## Crystals that contain bismuth and their minimum optical phonon frequency and density

For 19 crystals that contain bismuth, the minimum optical phonon frequency and density were calculated with MACE-MPA-0, using MACE. The results are given in the following table. Values of the mean atomic mass were taken from the chemical formula and did not come from the calculations.

\begin{tabular}{lrrrr}
\hline
crystal & structure & mean atomic mass (u) & min. optical phonon at Γ (cm⁻¹) & density (g/cm³) \\
\hline
Na2NbBiO6 & R-3 & 44.4 & -27.78 & 5.630 \\
CaBiAsO6 & P312 & 46.7 & 106.08 & 5.690 \\
LaSc2BiO6 & P-3m1 & 53.4 & 37.77 & 5.885 \\
VBiSe4 & Cmmm & 96.0 & -40.29 & 5.913 \\
NbSn2BiO6 & Amm2 & 63.5 & 49.55 & 6.034 \\
K2TaBiO6 & Amm2 & 56.4 & 76.13 & 6.461 \\
LaSc2BiO6 & R32 & 53.4 & -112.29 & 6.528 \\
LaScInBiO6 & Pm & 60.4 & -66.66 & 6.602 \\
AlBiTeO2 & I4mm & 79.1 & 72.64 & 7.016 \\
Sr2TaBiO6 & P4/mmm & 66.1 & -214.66 & 7.021 \\
LaAl2BiO6 & R32 & 49.8 & -104.49 & 7.372 \\
AlBiO3 & R32 & 56.8 & 53.47 & 7.550 \\
LaRu2BiO6 & R32 & 64.6 & -115.60 & 8.551 \\
Bi4SbBrO4 & C2/m & 110.2 & 30.97 & 8.919 \\
TaPb2BiO6 & Fm-3m & 90.0 & -209.88 & 9.350 \\
LaBi2 & Cmmm & 185.6 & 29.59 & 9.398 \\
InNi3Bi & P-6m2 & 100.0 & 49.77 & 9.854 \\
LuBi2 & Cmce & 197.6 & 17.80 & 11.050 \\
PtBi & NiAs type & 202.0 & 60.49 & 14.200 \\
\hline
\end{tabular}

Of the crystals in the table, CaBiAsO6 had the highest minimum optical phonon frequency, at 106.08 cm⁻¹, and Sr2TaBiO6 the lowest, at -214.66 cm⁻¹. No clear relation between the density and the minimum optical phonon frequency was evident in this table. Averaged over the 3 crystals that contain tantalum, the minimum optical phonon frequency was -116.14 cm⁻¹, compared with 2.56 cm⁻¹ for the remaining crystals. As was conventional, the table reported imaginary phonon frequencies as negative values. A structure with such a frequency was not stable in the form in which it was computed. The calculations gave no indication of whether every crystal considered could be synthesized. Some were known only as hypothetical structures.